The maximum shift of a host atom and outward shift of the neighbours given here for 9 point defects in crystals that contain cobalt are results of PET-OMat-S calculations run in UPET 0.3.1.

| crystal | crystal structure | defect | max. shift of a host atom (Å) | mean outward shift of neighbours (Å) |
|---|---|---|---|---|
| CoCuSn2 | P-3m1 | Cu-on-Co antisite, cell of 36 atoms | 0.087 | 0.06 |
| CoRu2Mo | P4/mmm | Co vacancy, cell of 31 atoms | 0.018 | 0.00 |
| CoP3 | Im-3 | Co vacancy, cell of 31 atoms | 0.102 | -0.01 |
| CoNi3Si8 | Pmmm | Co-on-Si antisite (next to 4 Ni), cell of 24 atoms | 0.331 | 0.19 |
| TaNbCo6 | P4/mmm | Co vacancy (next to 8 Co and 4 Nb), cell of 31 atoms | 0.060 | -0.01 |
| Co2NiSi6 | P-3m1 | Si vacancy (next to 4 Co), cell of 35 atoms | 0.181 | -0.08 |
| Al5Co | P2/m | Al vacancy (next to 8 Al and 4 Co), cell of 35 atoms | 0.546 | -0.06 |
| MnCoB2 | I-4m2 | Co-on-Mn antisite, cell of 32 atoms | 0.025 | 0.00 |
| Zr4CoAu | I422 | Zr-on-Co antisite, cell of 24 atoms | 0.160 | 0.14 |

The values of maximum shift of a host atom span from 0.546 Å for the Al vacancy in Al5Co down to 0.018 Å for the Co vacancy in CoRu2Mo. The table shows no clear relation between the outward shift of the neighbours and the maximum shift of a host atom.